We calculated the distance to the site's neighbours, maximum gap near the Fermi level and change in volume per atom of 9 point defects in crystals that contain nitrogen with PBE in VASP 6.6.1, and the table summarizes the results.

```
crystal	crystal structure	defect	mean distance to neighbours (Å)	max. gap near the Fermi level (eV)	change in volume (%)
KAuC2N2	R-3	Na-doped, cell of 36 atoms	2.634	2.744	-4.19
ScAlN2	P3m1	25% Si	1.823	2.323	-0.58
GaN	wurtzite	5.56% Zn	2.033	1.607	0.28
Sc2GaInN4	Pmm2	O-doped, cell of 32 atoms	2.429	1.575	3.66
InAlN2	R-3m	S-doped, cell of 28 atoms	2.474	1.248	6.51
ScAl2InN4	R-3m	12.5% Si	2.018	1.218	-0.69
Hf3N4	I-43d	S-doped, cell of 28 atoms	2.556	1.080	4.32
ScAl3N4	Pm-3m	Si-doped, cell of 32 atoms	2.508	0.905	10.00
Al2Ga2P3N	C2	Si-doped, cell of 32 atoms	2.376	0.209	4.56
```

Crystals with a larger maximum gap near the Fermi level mostly have a smaller change in volume per atom, though this is a tendency and not a strict rule. Compare GaN with 5.56% Zn with ScAl2InN4 with 12.5% Si. Although GaN with 5.56% Zn has the larger maximum gap near the Fermi level (1.607 eV versus 1.218 eV), its change in volume per atom of 0.28 % is larger than the -0.69 % of ScAl2InN4 with 12.5% Si. Another exception is found for S-doped InAlN2 and S-doped Hf3N4. With 1.248 eV, S-doped InAlN2 has a larger maximum gap near the Fermi level than S-doped Hf3N4 with 1.080 eV, while the change in volume per atom of S-doped InAlN2 (6.51 %) is larger than that of S-doped Hf3N4 (4.32 %). Of all the crystals listed, Na-doped KAuC2N2 has the largest maximum gap near the Fermi level, at 2.744 eV. The smallest value belongs to Si-doped Al2Ga2P3N, at 0.209 eV.